### Log entry: lattice parameter a and transverse speed of sound of crystals with the rock-salt structure

Calculated values, SevenNet-l3i5 in SevenNet: lattice parameter a and transverse speed of sound for 14 crystals with the rock-salt structure, one row per crystal.

```
crystal   a (Å)  transverse speed of sound (km/s)
TaC      4.4813                               3.3
LuN      4.7550                               3.3
TiC      4.3351                               5.9
MgS      5.2281                               4.1
MgO      4.2547                               5.3
HfC      4.6505                               3.7
ZrN      4.6146                               4.1
ZrC      4.7238                               4.8
SiC      4.0514                               6.8
LaSe     6.1045                               2.1
LuS      5.3823                               1.8
HfN      4.5371                               2.9
GdBi     6.4076                               1.5
LaN      5.3073                               2.6
```

I see a tendency for the lattice parameter a to be smaller where the transverse speed of sound is higher. MgS and HfN do not fit the trend: transverse speed of sound 4.1 km/s against 2.9 km/s, yet lattice parameter a 5.2281 Å against 4.5371 Å, so the lattice parameter a of MgS is larger. ZrC and TaC also go against the trend. ZrC has the higher transverse speed of sound of the two (4.8 km/s against 3.3 km/s), but its lattice parameter a is larger than that of TaC (4.7238 Å against 4.4813 Å). In TiC 4.3351 Å, ZrC 4.7238 Å, HfC 4.6505 Å, where only one element changes down a group, the lattice parameter a does not move in one direction. Averaged over the 5 crystals that contain carbon, the lattice parameter a is 4.4484 Å. For the rest it is 5.1768 Å. The lattice parameter a of GdBi, 6.4076 Å, is the largest lattice parameter a here, while that of SiC, 4.0514 Å, is the smallest lattice parameter a.